## Computed density, volume per atom and formation energy for a set of crystals that contain antimony

Calculated values of the density, volume per atom and formation energy are presented for 8 crystals that contain antimony. The calculations were carried out with CP2K at the PBEsol level. The mean atomic mass listed in the table is obtained from the composition alone and not from the calculations.

```json
[
  {"crystal": "BiSbP2O10", "structure": "P-1", "mean atomic mass (u)": 39.48, "density (g/cm³)": 4.8, "volume per atom (Å³)": 13.519, "formation energy (eV/atom)": -1.5088},
  {"crystal": "V6AlSb", "structure": "Pm-3", "mean atomic mass (u)": 56.80, "density (g/cm³)": 6.6, "volume per atom (Å³)": 14.202, "formation energy (eV/atom)": -0.1396},
  {"crystal": "Ga4BSb3As2", "structure": "R3m", "mean atomic mass (u)": 80.48, "density (g/cm³)": 5.4, "volume per atom (Å³)": 24.659, "formation energy (eV/atom)": -0.0002},
  {"crystal": "ZnSiSbAs", "structure": "I2_12_12_1", "mean atomic mass (u)": 72.54, "density (g/cm³)": 4.9, "volume per atom (Å³)": 24.787, "formation energy (eV/atom)": 0.0021},
  {"crystal": "In3SbPN", "structure": "P3m1", "mean atomic mass (u)": 85.20, "density (g/cm³)": 5.7, "volume per atom (Å³)": 24.887, "formation energy (eV/atom)": 0.1649},
  {"crystal": "YGaSb2", "structure": "C222_1", "mean atomic mass (u)": 100.54, "density (g/cm³)": 6.6, "volume per atom (Å³)": 25.243, "formation energy (eV/atom)": -0.6280},
  {"crystal": "AlSb", "structure": "P4/mmm", "mean atomic mass (u)": 74.37, "density (g/cm³)": 4.8, "volume per atom (Å³)": 25.930, "formation energy (eV/atom)": 0.2755},
  {"crystal": "AuSbTe2", "structure": "P3m1", "mean atomic mass (u)": 143.48, "density (g/cm³)": 6.9, "volume per atom (Å³)": 34.715, "formation energy (eV/atom)": 0.1872}
]
```

Values of the formation energy range from −1.5088 eV/atom for BiSbP2O10 to 0.2755 eV/atom for AlSb. A higher formation energy is, for the most part, accompanied by a larger volume per atom. Comparing Ga4BSb3As2 with YGaSb2 illustrates a departure from the trend. With a formation energy of −0.0002 eV/atom against −0.6280 eV/atom, Ga4BSb3As2 might be expected to follow the pattern, yet its volume per atom of 24.659 Å³ is smaller than the 25.243 Å³ found for YGaSb2.